# Elastic constants C13 of crystals of four elements

For 8 crystals of four elements, the elastic constants C13 given here were calculated with r2SCAN, using VASP 6.6.1. The mean atomic mass is taken from the formula of each crystal, not from the calculations.

```
crystal      structure  mean atomic mass (u)  C13 (GPa)
Cd2HgTeS2         P3m1                102.86       36.2
CsSn2AsBr2       P-6m2                100.84       22.6
AlTlAsP           P3m1                 84.31       32.6
Al3CuAs2Se2      P-4m2                 56.53       56.9
Sc2Al4FeGe2     I4/mmm                 44.33       58.4
AlBSbN            P3m1                 43.39       38.5
ScGaCu2O4        P-3m1                 38.22      107.9
Sc2AlInN4        P-4m2                 35.97      138.7
```

The elastic constant C13 ranges from 22.6 GPa for CsSn2AsBr2 to 138.7 GPa for Sc2AlInN4. Taken as a whole, the table shows a tendency for the elastic constant C13 to be lower in crystals whose mean atomic mass is higher. Not every pair follows the pattern. For Cd2HgTeS2 and CsSn2AsBr2, the mean atomic masses are 102.86 u and 100.84 u, so Cd2HgTeS2 has the higher mean atomic mass, yet the elastic constants C13 are 36.2 GPa and 22.6 GPa, and the elastic constant C13 of Cd2HgTeS2 is the higher one. Averaged over the 3 crystals that contain scandium, the elastic constant C13 is 101.7 GPa, compared with 37.4 GPa for the rest.